Crystals of space group I-42m that contain selenium: calculated minimum optical phonon frequency, maximum zone-centre phonon frequency without LO shift and lattice parameter a

In the table, calculated values of the minimum optical phonon frequency, maximum zone-centre phonon frequency without LO shift and lattice parameter a are given for 10 crystals of space group I-42m that contain selenium. The calculations were performed with UPET at the PET-MAD-S 1.6 level.

```
crystal,min. optical phonon at Γ (cm⁻¹),"max. phonon at Γ, no LO shift (cm⁻¹)",a (Å)
ZnCu2GeSe4,62.74,248.21,5.57
Cu2ZnSnSe4,61.23,215.54,5.69
HfZnCu2Se4,46.43,235.62,5.70
MgCu2GeSe4,57.72,285.07,5.72
MgAu2GeSe4,-38.13,276.40,5.82
Al4GeSb2Se,76.36,368.87,5.93
AlCd2AuSe4,-36.75,340.19,6.03
AlCd2AgSe4,35.21,341.95,6.08
MgCd2HgSe4,34.24,283.46,6.09
AlGaIn2Se4,-37.60,380.44,8.19
```

Of all entries, AlGaIn2Se4 has the largest lattice parameter a and ZnCu2GeSe4 the smallest, with 8.19 Å and 5.57 Å respectively. Crystals with a larger lattice parameter a tend to have a higher maximum zone-centre phonon frequency without LO shift as well. MgCd2HgSe4 goes against this: its lattice parameter a is larger than that of Al4GeSb2Se (6.09 Å against 5.93 Å), yet its maximum zone-centre phonon frequency without LO shift is lower (283.46 cm⁻¹ against 368.87 cm⁻¹). For Cu2ZnSnSe4 and MgCu2GeSe4, the lattice parameter a is nearly identical (5.69 Å and 5.72 Å), but the maximum zone-centre phonon frequency without LO shift differs markedly (215.54 cm⁻¹ and 285.07 cm⁻¹). Negative entries in the phonon frequency table denote imaginary frequencies. Their presence indicates that the structure is unstable in the form considered.